## Table of ionisation energy, band gap and electron affinity, films that contain strontium

This table holds ionisation energy, band gap and electron affinity for 15 films that contain strontium, all calculated in GPAW at the PBEsol level.

| crystal | crystal structure | film | ionisation energy (eV) | band gap (eV) | electron affinity (eV) |
|---|---|---|---|---|---|
| SrCaO2(11-20) | P-6m2 | 3.4 Å | 1.80 | 0.75 | 1.051 |
| Sr3H2F4(111) | – | 10 Å, H at the surface | 5.59 | 4.35 | 1.235 |
| SrF2(111) | – | 10 Å, F at the surface | 7.77 | 6.48 | 1.290 |
| SrH2(001) | Pnma | 18.0 Å | 4.19 | 2.84 | 1.358 |
| SrHBr(100) | P4/nmm | 12.5 Å | 5.06 | 3.61 | 1.451 |
| Sr2SO(11-20) | R-3m | 7.8 Å | 4.19 | 2.30 | 1.899 |
| Sr2CN2Cl2(010) | C2/m | 4.2 Å | 5.27 | 3.32 | 1.947 |
| CsSrCl3(110) | Cmcm | 4.1 Å | 6.44 | 4.25 | 2.198 |
| NaSrAs(10-10) | P-62m | 20.2 Å | 2.80 | 0.51 | 2.287 |
| SrCl2(010) | Pnnm | 13.3 Å | 7.50 | 4.95 | 2.553 |
| SrTe(110) | – | 9 Å, Sr at the surface | 4.26 | 1.65 | 2.607 |
| Sr2Ca2Bi2O(100) | Imm2 | 9.6 Å | 2.98 | 0.28 | 2.702 |
| SrZn2Sb2(11-20) | P-3m1 | 6.7 Å | 3.79 | 0.45 | 3.341 |
| Sr3Pb2S5(001) | – | 15 Å, Pb at the surface | 4.66 | 1.23 | 3.424 |
| Sr2InPO6(110) | Fm-3m | 8.2 Å | 5.15 | 0.19 | 4.957 |

At the top of the band gap range is SrF2(111) with 6.48 eV. At the bottom is Sr2InPO6(110) with 0.19 eV. Band gap and ionisation energy tend to rise together: where band gap is larger, ionisation energy is usually higher. SrH2(001) and Sr2InPO6(110) go against this tendency. SrH2(001) has the larger band gap (2.84 eV against 0.19 eV), yet its ionisation energy is lower: 4.19 eV against 5.15 eV. For the 4 crystals that contain oxygen, the mean band gap comes to 0.88 eV. The other crystals give 3.06 eV.